The table lists the minimum direct gap, electron affinity and ionisation energy of 19 films that contain nitrogen, all calculated with HSE06@PBE in GPAW. The crystal structures had been relaxed with PBEsol before these calculations.

| crystal | crystal structure | film | minimum direct gap (eV) | electron affinity (eV) | ionisation energy (eV) |
|---|---|---|---|---|---|
| BC2N(110) | P222_1 | 5.1 Å | 2.73 | 3.8 | 6.31 |
| GaAlN2(110) | P4/mmm | 16.6 Å | 2.64 | 3.1 | 5.12 |
| AlN(110) | zinc blende | 4.6 Å | 3.40 | 3.3 | 6.11 |
| SiGeN2O(010) | Cc | 8.5 Å | 3.81 | 3.7 | 7.48 |
| Al5B2N7(110) | – | 11 Å, B at the surface | 2.73 | 4.8 | 7.35 |
| Ge2N2O(110) | Cmc2_1 | 19.7 Å | 3.57 | 4.1 | 7.55 |
| NbN(110) | I4_1md | 7.1 Å | 0.43 | 2.3 | 2.75 |
| AlB3PN3(010) | Cm | 4.2 Å | 1.54 | 4.3 | 5.87 |
| RbC2N3(100) | Pbcm | 8.6 Å | 5.66 | 1.4 | 7.02 |
| Ta3N5(010) | Cmcm | 10.2 Å | 2.59 | 4.3 | 6.86 |
| NaLiAsPN4(100) | I-4 | 12.4 Å | 2.25 | 3.1 | 5.32 |
| GaInN2(11-20) | R3m | 10.1 Å | 1.55 | 4.5 | 6.03 |
| Ga5In3Bi2N10(11-20) | – | 8 Å, Bi at the surface | 2.44 | 3.0 | 5.41 |
| SrZnNF(100) | P4/nmm | 3.7 Å | 2.00 | 2.0 | 3.95 |
| TaNO(100) | C2/m | 18.6 Å | 3.77 | 4.0 | 7.64 |
| Si4SbN3O2(110) | – | 9 Å, Sb at the surface | 2.43 | 4.1 | 5.33 |
| Si2CN4(100) | Aea2 | 13.8 Å | 5.17 | 2.3 | 7.47 |
| GaN(110) | zinc blende | 8.1 Å | 2.83 | 3.9 | 6.64 |
| Ca2NCl(11-20) | R-3m | 5.4 Å | 1.58 | 1.9 | 3.39 |

- Of all entries, TaNO(100) shows the highest ionisation energy and NbN(110) the lowest ionisation energy.
- As a rule, though not without exceptions, a larger minimum direct gap goes with a higher ionisation energy in this table.
- GaAlN2(110) and GaInN2(11-20) go against the tendency. With 2.64 eV against 1.55 eV, the minimum direct gap of GaAlN2(110) is larger, while its ionisation energy, 5.12 eV, is lower than that of GaInN2(11-20), 6.03 eV.